# A table of band gaps for crystals that contain strontium

The table lists the band gaps of 14 crystals that contain strontium, calculated with HSE06+D3(BJ) in VASP 6.6.1. The calculations used crystal structures that had been relaxed beforehand with PBEsol. The mean atomic mass in the table is not a calculated result but follows directly from the formula.

| crystal | structure | band gap (eV) | mean atomic mass (u) |
|---|---|---|---|
| SrLi4N2 | I4_1/amd | 1.928 | 20.5 |
| SrMg2N2 | P-3m1 | 2.962 | 32.8 |
| SrCaO2 | P-6m2 | 4.652 | 39.9 |
| SrF2 | fluorite | 9.140 | 41.9 |
| BaSrCu4O4 | I-4m2 | 2.883 | 54.3 |
| SrS | rock salt | 3.390 | 59.8 |
| SrLi2CdSb2 | Pmc2_1 | 1.063 | 76.2 |
| Sr3SbN | Pm-3m | 0.927 | 79.7 |
| Na2SrCdSb2 | Pmc2_1 | 0.891 | 81.6 |
| K2SrCdSb2 | Pmc2_1 | 0.992 | 87.0 |
| BaSrZnAs2 | P3m1 | 0.000 | 88.0 |
| BaSrCdAs2 | P3m1 | 0.322 | 97.4 |
| SrTe | rock salt | 2.396 | 107.6 |
| BaSrHgAs2 | P3m1 | 0.000 | 115.1 |

Going down the group in the series BaSrZnAs2 0.000 eV, BaSrCdAs2 0.322 eV, BaSrHgAs2 0.000 eV does not change the band gap in a consistent way. Crystals with a higher mean atomic mass mostly have a smaller band gap. The tendency does not hold for SrS and SrLi4N2. Although the mean atomic mass of SrS is higher (59.8 u against 20.5 u), its band gap is larger (3.390 eV against 1.928 eV). SrTe and Sr3SbN form another exception: SrTe has the higher mean atomic mass (107.6 u against 79.7 u), but its band gap of 2.396 eV is larger than the 0.927 eV of Sr3SbN. For the 3 crystals that contain arsenic, the mean band gap comes to 0.107 eV. The remaining crystals have a mean of 2.839 eV.